## Distance to the site's neighbours and change in volume per atom of germanium-doped crystals that contain selenium

This entry covers 11 germanium-doped crystals that contain selenium. Their distance to the site's neighbours and change in volume per atom come from PET-OMat-S+D3(BJ) calculations run in UPET.

```
crystal,crystal structure,defect,mean distance to neighbours (Å),change in volume (%)
Al2TeSe,P3m1,"Ge-doped, cell of 32 atoms",2.552,-0.063
InBi3Se6,Cm,"Ge-doped, cell of 30 atoms",2.884,-2.040
Al3CuAs2Se2,P-4m2,"Ge-doped, cell of 32 atoms",2.514,0.697
MoSe2,P6_3/mmc,"Ge-doped, cell of 24 atoms",2.608,-0.999
Ga3InTeSe3,P3m1,"Ge-doped, cell of 32 atoms",2.603,-1.257
Ga4Te2SeS,P3m1,"Ge-doped, cell of 32 atoms",2.501,0.763
Ga2TeSe,P3m1,"Ge-doped, cell of 32 atoms",2.618,-0.007
Ga3InTe2Se2,P3m1,"Ge-doped, cell of 32 atoms",2.551,0.468
InSe,R3m,"Ge-doped, cell of 28 atoms",2.539,-0.910
Ga2In2Se3S,P3m1,"Ge-doped, +1% biaxial strain in the (0001) plane, cell of 32 atoms",2.568,0.239
Sb2Te2Se,R3m,"Ge-doped, cell of 35 atoms",2.904,-1.230
```

- Crystals with a larger change in volume per atom mostly have a smaller distance to the site's neighbours.
- Ge-doped Ga2In2Se3S does not fit this tendency. Its change in volume per atom is larger than that of Ge-doped InSe (0.239 % against −0.910 %), yet its distance to the site's neighbours is larger (2.568 Å against 2.539 Å).
- The change in volume per atom ranges from −2.040 % for Ge-doped InBi3Se6 up to 0.763 % for Ge-doped Ga4Te2SeS.